Maximum zone-centre phonon frequency without LO shift and elastic constant C33 of crystals that contain chromium, computed values

Listed here are 9 crystals that contain chromium together with their maximum zone-centre phonon frequency without LO shift and elastic constant C33, which were computed with MACE-MPA-0 using MACE.

```
crystal    structure  max. phonon at Γ, no LO shift (cm⁻¹)  C33 (GPa)
CrAl2B6         R-3m                                 856.5      458.1
Zr2HfCrN4       P4mm                                 593.6      467.5
Ta3CrN4         R-3m                                 540.4      375.6
Cr3WN4         P-6m2                                 537.4      505.4
CrFeO3           R32                                 449.2      202.7
CrFeP2         P-3m1                                 339.0      342.9
Cr3Fe3Sn2      P-6m2                                 256.0      191.4
Cr2AlSi     P6_3/mmc                                 246.3      269.9
CrAuTe2        P-3m1                                 165.0       89.8
```

Among the entries, CrAl2B6 has the highest maximum zone-centre phonon frequency without LO shift at 856.5 cm⁻¹, while CrAuTe2 has the lowest, at 165.0 cm⁻¹. There is a general tendency for the maximum zone-centre phonon frequency without LO shift to be higher in crystals whose elastic constant C33 is higher. This is not without exceptions. Cr3WN4, whose elastic constant C33 of 505.4 GPa is higher than that of CrAl2B6 (458.1 GPa), has a maximum zone-centre phonon frequency without LO shift of 537.4 cm⁻¹, which is lower than the 856.5 cm⁻¹ of CrAl2B6.